**Crystals of space group Pm: calculated volume per atom and density of states near the Fermi level**

In the table that follows, each of 11 crystals of space group Pm is listed with its volume per atom and density of states near the Fermi level, as calculated in VASP 6.6.1 with PBEsol.

| crystal | volume per atom (Å³) | DOS within 0.2 eV of the Fermi level (states/eV per atom) |
|---|---|---|
| Cd3Ni3Te4 | 22.1 | 0.479 |
| Cu3Ag2AuSn2 | 16.1 | 0.272 |
| ZrHf2IrSi4 | 16.0 | 0.373 |
| Zr2TiWSi4 | 15.7 | 0.535 |
| PtIr3Ge4 | 15.6 | 0.336 |
| HfTa3Si4 | 15.4 | 0.494 |
| NiAu2PdSi4 | 14.9 | 0.373 |
| NiPd4PtSi3 | 13.6 | 0.243 |
| VNi2Ir3SiGe2 | 13.3 | 0.619 |
| Al4CoNiPt2 | 13.1 | 0.304 |
| Co3NiC2 | 8.9 | 0.612 |

The volume per atom ranges from 8.9 Å³ for Co3NiC2 up to 22.1 Å³ for Cd3Ni3Te4. If we compare the volume per atom with the density of states near the Fermi level, no clear pattern emerges from these crystals. Although the volume per atom of VNi2Ir3SiGe2 (13.3 Å³) is close to that of Al4CoNiPt2 (13.1 Å³), the two crystals differ clearly in density of states near the Fermi level, with 0.619 states/eV per atom and 0.304 states/eV per atom.